### The net spin moment per atom and lattice parameter c of crystals of space group Pmc2_1 that contain tin from calculation

For 8 crystals of space group Pmc2_1 that contain tin, the net spin moment per atom and lattice parameter c were computed at the PBE+U level with VASP. The values are given in the table.

```
crystal    net moment per atom (μB)   c (Å)
Eu2Zn3Sn                        2.4   7.763
NaFeSnO4                        0.0   9.462
FeAgSnO4                        0.0   9.581
NaVSnO4                         0.0   9.764
NiSnP2O8                        0.2  10.011
MnAgSnO4                        0.0  10.089
EuGe2SnP3                       1.0  10.246
NaNiSnO4                        0.1  10.337
```

Among these crystals, the lattice parameter c was largest for NaNiSnO4, with 10.337 Å, and smallest for Eu2Zn3Sn, with 7.763 Å. The lattice parameter c and the net spin moment per atom did not follow each other in any evident way.